We report calculated density, mean nearest-neighbour distance and density of states near the Fermi level for 16 crystals of space group I4/mmm. Calculations used optB88-vdW in CP2K 2026.2. Mean atomic mass is determined by the formula and was not computed.

```
crystal   density (g/cm³)  mean atomic mass (u)  mean nearest-neighbour distance (Å)  DOS within 0.2 eV of the Fermi level (states/eV per atom)
CaSi2               2.212                 32.08                               2.4474                                                        0.4
ZrAl3               4.077                 43.04                               2.8430                                                        0.3
Ti2VCN2             5.486                 31.12                               2.0860                                                        0.4
SrCd2Ge2            6.013                 91.54                               2.8821                                                        0.4
CaPd2P2             6.107                 62.97                               2.4989                                                        0.4
HfAl3               6.254                 64.86                               2.8287                                                        0.3
SrAg2Ge2            6.600                 89.72                               2.7733                                                        0.3
SrPd2As2            7.193                 90.06                               2.7531                                                        0.4
LuNi2Si2            7.949                 69.71                               2.4368                                                        0.6
LaPd2Ge2            8.155                 99.40                               2.7242                                                        0.5
HfTi2CN2            8.214                 52.37                               2.1279                                                        0.4
AlTc2               8.614                 73.66                               2.6385                                                        0.6
Hf2Pd              13.171                154.47                               2.8869                                                        0.6
Ta3Nb2             13.297                145.73                               2.8684                                                        1.4
TaPd3              13.372                125.05                               2.7780                                                        0.4
Pt2Si              14.529                139.41                               2.4977                                                        0.3
```

In most cases the density is higher where the mean atomic mass is higher. For SrCd2Ge2 and HfTi2CN2 the trend does not hold: SrCd2Ge2 has the higher mean atomic mass (91.54 u, 52.37 u for HfTi2CN2), and its density of 6.013 g/cm³ is lower than the 8.214 g/cm³ of HfTi2CN2. The lower density of SrCd2Ge2, despite its heavier atoms, results from the larger volume they occupy: 25.3 Å³ per atom for SrCd2Ge2 against 10.6 Å³ for HfTi2CN2. Since density is mean atomic mass divided by volume per atom, this accounts for the difference. Pt2Si has the highest density in the table (14.529 g/cm³), and CaSi2 has the lowest density (2.212 g/cm³).